**Summary of elastic constant C33 and lattice parameter a for crystals of space group P3m1 that contain selenium**

Below are the elastic constant C33 and lattice parameter a of 8 crystals of space group P3m1 that contain selenium, as calculated using PET-OMAD-S+D3(BJ) in UPET 0.3.1.

| crystal | C33 (GPa) | a (Å) |
|---|---|---|
| Al4Se3S | 52.2 | 3.642 |
| MgZn2SeS2 | 119.5 | 3.875 |
| W4Te3Se5 | 102.5 | 3.316 |
| Zn5CdTe3Se3 | 112.2 | 4.114 |
| Mg3Te2Se | 58.3 | 4.390 |
| ZnHgSe2 | 109.0 | 4.088 |
| ZnCdSe2 | 107.5 | 4.075 |
| Cd4SeS3 | 94.8 | 4.123 |

No clear trend links lattice parameter a with elastic constant C33 across these crystals. The elastic constant C33 ranges from 52.2 GPa for Al4Se3S to 119.5 GPa for MgZn2SeS2.